## Crystals of space group P-3m1 compared by elastic constant C12 and volume per atom

The following table gives calculated elastic constant C12 and volume per atom for 20 crystals of space group P-3m1. The calculations used PET-OMat-S and were carried out in UPET.

| crystal | C12 (GPa) | volume per atom (Å³) |
|---|---|---|
| Sc5TiN6 | 99.48 | 11.2 |
| Ta5VC4 | 110.00 | 13.0 |
| MnCo2RuSn2 | 114.38 | 14.8 |
| PtRu4 | 179.06 | 14.2 |
| Mn3CdTe4 | 23.37 | 24.8 |
| CrAuSe2 | 66.51 | 20.0 |
| Co2NiCu3 | 126.17 | 11.3 |
| Hf5TaSi2C4 | 105.63 | 14.3 |
| Zr4NbCrN6 | 149.92 | 11.3 |
| Hf2TiCN2 | 137.13 | 11.3 |
| Mg3TeSe2 | 30.43 | 22.8 |
| Hf2V | 72.16 | 19.7 |
| Ba2EuSi6 | 46.91 | 24.0 |
| Al6Cu2Ru | 78.65 | 16.4 |
| MnTl2CoCl6 | 10.88 | 26.6 |
| B2PN | 467.38 | 7.8 |
| GaAuSe2 | 81.83 | 21.1 |
| Ni7IrSi4 | 221.47 | 11.3 |
| CoCu | 135.80 | 11.3 |
| CuAu3Sn4 | 58.50 | 22.7 |

The largest volume per atom in the table belongs to MnTl2CoCl6, and the smallest volume per atom belongs to B2PN. Sorting by elastic constant C12 and by volume per atom gives broadly opposite orders, since crystals with a higher elastic constant C12 tend to have a smaller volume per atom. When PtRu4 and Sc5TiN6 are compared, the tendency is reversed: PtRu4 has the higher elastic constant C12, 179.06 GPa against 99.48 GPa, yet its volume per atom is larger, 14.2 Å³ against 11.2 Å³. For the 4 crystals that contain nitrogen, the mean volume per atom comes to 10.4 Å³. For all others it comes to 18.0 Å³.